## Data set on crystals of space group I4/mmm: transverse speed of sound, elastic constant C13 and refractive index

This section reports the transverse speed of sound, elastic constant C13 and refractive index of 10 crystals of space group I4/mmm. The values were calculated with VASP 6.6.1, using PBE. The column of mean atomic mass is given for reference and follows from the formula alone.

```
crystal     mean atomic mass (u)  transverse speed of sound (km/s)  C13 (GPa)  long-wavelength refractive index
Ba2PbO4                    77.98                              2.47      58.50                               2.3
Ba2SnO4                    65.34                              2.85      62.72                               2.1
Na4BrCl3                   34.78                              2.38      11.46                               1.6
Ba2HfO4                    73.88                              2.88      63.19                               2.1
Ba2TiO4                    55.22                              3.07      61.46                               2.3
CsRb3I2Br2                100.37                              1.24       3.52                               1.6
CsK3I2Br2                  82.98                              1.36       4.01                               1.6
SrCa2F6                    31.31                              3.16      41.10                               1.5
Ba2ZrO4                    61.41                              3.10      64.04                               2.1
CsRb3H2Br2                 68.89                              1.50       4.13                               1.6
```

The lowest elastic constant C13 was calculated for CsRb3I2Br2, 3.52 GPa, whereas Ba2ZrO4 reaches the highest elastic constant C13 in the set, 64.04 GPa. A broad positive relation between elastic constant C13 and transverse speed of sound is observed: a higher elastic constant C13 mostly goes with a higher transverse speed of sound. This does not hold for Ba2SnO4 compared with SrCa2F6. With a higher elastic constant C13, 62.72 GPa versus 41.10 GPa, Ba2SnO4 nonetheless has a lower transverse speed of sound, 2.85 km/s versus 3.16 km/s.